### Band gaps of crystals that contain oxygen

This exercise uses 10 crystals that contain oxygen. Their band gaps come from calculations with optB88-vdW in VASP. All structures were first relaxed. This was done with PBE. The mean atomic mass does not come from the calculations. It is found from the formula alone.

| crystal | structure | mean atomic mass (u) | band gap (eV) |
|---|---|---|---|
| Zr3HfO8 | Pmm2 | 48 | 4.2 |
| La2AlFeO6 | C2/m | 46 | 0.5 |
| ZrWO4 | Pc | 57 | 0.0 |
| In2PO5 | P-1 | 43 | 2.0 |
| Sc2AsPO8 | I-4m2 | 27 | 3.8 |
| Ta2NbAsO10 | Amm2 | 49 | 3.1 |
| Sr2SnPbO6 | Fm-3m | 60 | 0.0 |
| Ba2LaNi3O7 | Pmmm | 54 | 0.0 |
| PtRhO4 | Pmmm | 60 | 0.0 |
| NbVAg2O6 | R3 | 46 | 1.6 |

Sort the crystals by mean atomic mass. The band gap then mostly falls. So a higher mean atomic mass tends to mean a smaller band gap. The trend has exceptions. One is Zr3HfO8. Its mean atomic mass is 48 u, above the 43 u of In2PO5. But its band gap, 4.2 eV, is larger than the 2.0 eV of In2PO5. Compare Ta2NbAsO10 and La2AlFeO6 as well. The mean atomic mass is 49 u for Ta2NbAsO10 and 46 u for La2AlFeO6. The higher mean atomic mass thus belongs to Ta2NbAsO10. Even so, the band gap of Ta2NbAsO10 (3.1 eV) is larger than that of La2AlFeO6 (0.5 eV).